## Shear modulus, longitudinal speed of sound, transverse speed of sound and density across crystals that contain silver

Here are 10 crystals that contain silver, each with its shear modulus, longitudinal speed of sound, transverse speed of sound and density. The numbers come from calculations with HSE06, run in the unnamed plane-wave code.

| crystal | shear modulus (GPa) | longitudinal speed of sound (km/s) | transverse speed of sound (km/s) | density (g/cm³) |
|---|---|---|---|---|
| CuAg (WC type) | 33 | 3.93 | 1.86 | 9.42 |
| AgAsN2 (I-42d) | 57 | 5.70 | 2.88 | 6.86 |
| Ag2AsPN4 (I-4) | 72 | 6.33 | 3.30 | 6.62 |
| AlAg (P-3m1) | 28 | 4.32 | 2.06 | 6.60 |
| Y3Zn2Ag (P4/mmm) | 35 | 4.29 | 2.42 | 5.97 |
| Ga2CuAgTeSe3 (P1) | 24 | 3.95 | 2.06 | 5.62 |
| Ga2CuAgSe4 (I-4) | 25 | 4.10 | 2.12 | 5.51 |
| CdCuAgSiS4 (I-4) | 24 | 4.77 | 2.36 | 4.38 |
| Mg2GaAgSe4 (I-42m) | 18 | 4.15 | 2.04 | 4.37 |
| LiCdAgSiS4 (I-4) | 20 | 4.60 | 2.35 | 3.71 |

At the top of the density scale sits CuAg, with 9.42 g/cm³. At the bottom sits LiCdAgSiS4, with 3.71 g/cm³. In most cases, the crystals with the higher shear modulus also show the higher density. The tendency does not hold for Ag2AsPN4 and CuAg. Of the two, Ag2AsPN4 has the higher shear modulus, at 72 GPa compared with 33 GPa. But its density of 6.62 g/cm³ is lower than the 9.42 g/cm³ of CuAg.